Results for crystals that contain lithium: minimum direct gap, formation energy and elastic constant C11

Each of the 8 crystals that contain lithium below was calculated with PBE in Quantum ESPRESSO 7.5, and the table gives the resulting minimum direct gap, formation energy and elastic constant C11.

| crystal | structure | minimum direct gap (eV) | formation energy (eV/atom) | C11 (GPa) |
|---|---|---|---|---|
| RbLiH2 | P4/mmm | 2.0 | 0.0051 | 30.6 |
| Li2Te | antifluorite | 3.2 | -1.0446 | 46.8 |
| LiAgF2 | P3m1 | 1.8 | -1.9148 | 51.1 |
| Li2Se | antifluorite | 3.4 | -1.2706 | 66.6 |
| Li3As | P6/mmm | 1.2 | -0.6109 | 68.8 |
| Li2S | antifluorite | 4.2 | -1.3604 | 84.2 |
| LiScF4 | R-3m | 6.1 | -3.4943 | 134.1 |
| Li2O | antifluorite | 5.2 | -1.8514 | 202.3 |

The elastic constant C11 ranges from 30.6 GPa for RbLiH2 up to 202.3 GPa for Li2O. The minimum direct gap and the elastic constant C11 tend to go together. A larger minimum direct gap usually comes with a higher elastic constant C11. Compare Li2Te and Li3As: the minimum direct gap is 3.2 eV for Li2Te and 1.2 eV for Li3As, while the elastic constant C11 is 46.8 GPa and 68.8 GPa. So here the larger minimum direct gap goes with the lower elastic constant C11. Down the group, the elastic constant C11 drops step by step: Li2O 202.3 GPa, Li2S 84.2 GPa, Li2Se 66.6 GPa, Li2Te 46.8 GPa.